## Computed mean nearest-neighbour distance, band gap and interlayer binding energy for sheets that contain zirconium

The table below lists the mean nearest-neighbour distance, band gap and interlayer binding energy of 7 sheets that contain zirconium, as calculated with PBE+D3(BJ) in GPAW 26.7.0.

\begin{tabular}{lrrrr}
\hline
crystal & form & mean nearest-neighbour distance (Å) & band gap (eV) & binding energy of the two layers (J/m²) \\
\hline
ZrBrN & parallel, Br over N & 2.386 & 1.562 & 0.30 \\
ZrS2 & turned 180°, S over a deeper S & 2.557 & 1.024 & 0.36 \\
ZrSeS & turned 180°, Se over S & 2.598 & 0.428 & 0.28 \\
ZrCl & turned 180°, Cl over Cl & 2.623 & 0.000 & 0.25 \\
ZrTiBr2 & parallel, Br over Ti & 2.686 & 0.000 & 0.37 \\
ZrAsBr & turned 180°, As over As & 2.688 & 0.860 & 0.31 \\
ZrTeSe & parallel, Se over Zr & 2.748 & 0.000 & 0.41 \\
\hline
\end{tabular}

- The largest mean nearest-neighbour distance in the table belongs to ZrTeSe (2.748 Å). The smallest belongs to ZrBrN (2.386 Å).
- In general, crystals with a larger band gap have a smaller mean nearest-neighbour distance, although the relation is not strict.
- The tendency is not followed by ZrAsBr and ZrCl. Here ZrAsBr has the larger band gap, 0.860 eV compared with 0.000 eV, while its mean nearest-neighbour distance of 2.688 Å is larger than the value of 2.623 Å for ZrCl.